For 7 crystals of space group P3m1 that contain selenium, the table reports the volumes per atom, computed at the PBEsol+D3(BJ) level in GPAW. Mean atomic masses are derived from the formulas and do not depend on the calculations.

```
crystal    mean atomic mass (u)  volume per atom (Å³)
Ga2SeS                    62.62                 21.83
BeCdSeS                   58.11                 19.81
Zn2BeSeS2                 47.14                 18.06
Zn2SeS                    60.45                 20.13
MgCdSe2                   73.66                 26.22
Hg4TeSe3                 145.86                 29.42
Zn3HgSe4                  89.08                 23.12
```

Crystals with a larger volume per atom tend to have a higher mean atomic mass as well, although the relation is not strict. MgCdSe2 and Zn3HgSe4 run against the tendency: with a volume per atom of 26.22 Å³ against 23.12 Å³, MgCdSe2 has the larger volume per atom, whereas its mean atomic mass, 73.66 u against 89.08 u, is lower. Values of the volume per atom lie between 18.06 Å³, for Zn2BeSeS2, and 29.42 Å³, for Hg4TeSe3. The mean volume per atom is 19.96 Å³ for the 4 crystals that contain sulfur and 26.25 Å³ for the rest of the table.